# Calculated electron affinity, band gap and ionisation energy for films with (11-20) faces that contain nitrogen

The electron affinity, band gap and ionisation energy shown here for 12 films with (11-20) faces that contain nitrogen come from PBE calculations run in Quantum ESPRESSO 7.5.

```
crystal	crystal structure	film	electron affinity (eV)	band gap (eV)	ionisation energy (eV)
YAlN2(11-20)	R3m	6.8 Å	2.14	1.4	3.52
LaCuNCl(11-20)	R3m	8.0 Å	1.83	1.7	3.54
YSc2AlN4(11-20)	R3m	4.8 Å	2.39	1.2	3.54
TiHgN2(11-20)	P3m1	3.4 Å	2.84	1.6	4.43
Al3GaPN3(11-20)	P3m1	8.3 Å	3.92	0.7	4.57
AlBN2(11-20)	R3m	7.2 Å	3.03	1.8	4.84
Ga2AsN(11-20)	P3m1	7.3 Å	4.41	0.6	4.97
Al2Ga2PN3(11-20)	P3m1	6.6 Å	3.78	1.3	5.03
InAlN2(11-20)	R3m	10.0 Å	4.33	0.8	5.17
Ga2In2AsPN2(11-20)	–	8 Å, P at the surface	4.65	0.6	5.23
ZnSiN2(11-20)	P3m1	6.1 Å	4.12	1.3	5.42
Ga2PN(11-20)	R3m	3.6 Å	3.42	2.3	5.68
```

Of all entries, Ga2PN(11-20) has the highest ionisation energy, at 5.68 eV, and YAlN2(11-20) the lowest, at 3.52 eV. Where the electron affinity is larger, the ionisation energy tends to be higher too. One exception is Ga2AsN(11-20): its electron affinity is larger than that of Ga2PN(11-20) (4.41 eV against 3.42 eV), yet its ionisation energy is lower (4.97 eV against 5.68 eV). Averaged over the 5 crystals that contain gallium, the ionisation energy is 5.10 eV. For the rest it is 4.35 eV.